## Calculated minimum direct gap and mean nearest-neighbour distance of sheets that contain tellurium

Values of minimum direct gap and mean nearest-neighbour distance are given for 7 sheets that contain tellurium. All were obtained from optB88-vdW calculations performed with VASP.

| crystal | form | minimum direct gap (eV) | mean nearest-neighbour distance (Å) |
|---|---|---|---|
| Sc2Te2Se | single layer | 1.1 | 2.795 |
| GeSb2Te4 | single layer | 0.5 | 2.999 |
| Sb2Te2Se | single layer | 1.0 | 2.984 |
| WTeSe | turned 180°, Te over Se | 0.7 | 2.628 |
| GeBiSbTe4 | single layer | 0.6 | 3.018 |
| SnBiSbTe4 | single layer | 0.9 | 3.109 |
| Bi2Te2Se | single layer | 1.2 | 3.046 |

For these crystals, the mean nearest-neighbour distance and the minimum direct gap appear unrelated. The largest and smallest values of the minimum direct gap are those of Bi2Te2Se (1.2 eV) and GeSb2Te4 (0.5 eV).

GeSb2Te4 and Sb2Te2Se differ little in mean nearest-neighbour distance, 2.999 Å compared with 2.984 Å, but considerably in minimum direct gap, 0.5 eV compared with 1.0 eV. The 4 crystals that contain selenium have a mean minimum direct gap of 1.0 eV, the others a mean of 0.7 eV.